The table below lists the maximum atomic spin moment, formation energy and lattice parameter a of 10 crystals of space group Fm-3m that contain boron, as calculated with PBE in VASP. The column for mean atomic mass requires no calculation, since it is determined by the formula.

```
crystal    mean atomic mass (u)  max. spin moment of an atom (μB)  formation energy (eV/atom)  a (Å)
Ta3Ni20B6                    61                               0.0                       −0.38  10.57
V8Mn15B6                     45                               1.6                       −0.24  10.69
Sc2Co21B6                    48                               1.6                       −0.26  10.54
Lu2Co21B6                    57                               1.7                       −0.23  10.61
Ga2Co21B6                    50                               1.7                       −0.20  10.45
Co21Pt2B6                    58                               1.7                       −0.16  10.50
Co15Ni8B6                    49                               2.0                       −0.16  10.41
Sc3Fe20B6                    45                               2.2                       −0.27  10.79
Mn3Co20B6                    49                               3.0                       −0.17  10.44
Fe3Ni20B6                    48                               3.1                       −0.23  10.45
```

In general, the larger the lattice parameter a, the lower the formation energy, with some exceptions. This does not hold for V8Mn15B6 and Ta3Ni20B6. The lattice parameter a is 10.69 Å for V8Mn15B6 and 10.57 Å for Ta3Ni20B6, while the formation energy is −0.24 eV/atom and −0.38 eV/atom, so the formation energy of V8Mn15B6 is higher. The tendency is not followed by Lu2Co21B6 and Sc2Co21B6 either. For Lu2Co21B6 the lattice parameter a is 10.61 Å and for Sc2Co21B6 it is 10.54 Å, so that Lu2Co21B6 has the larger lattice parameter a. Its formation energy, however, is higher: −0.23 eV/atom for Lu2Co21B6 against −0.26 eV/atom for Sc2Co21B6. The largest lattice parameter a in the table belongs to Sc3Fe20B6 (10.79 Å), the smallest to Co15Ni8B6 (10.41 Å). For the 6 entries that contain cobalt, the mean lattice parameter a amounts to 10.49 Å, as against 10.62 Å for the remainder.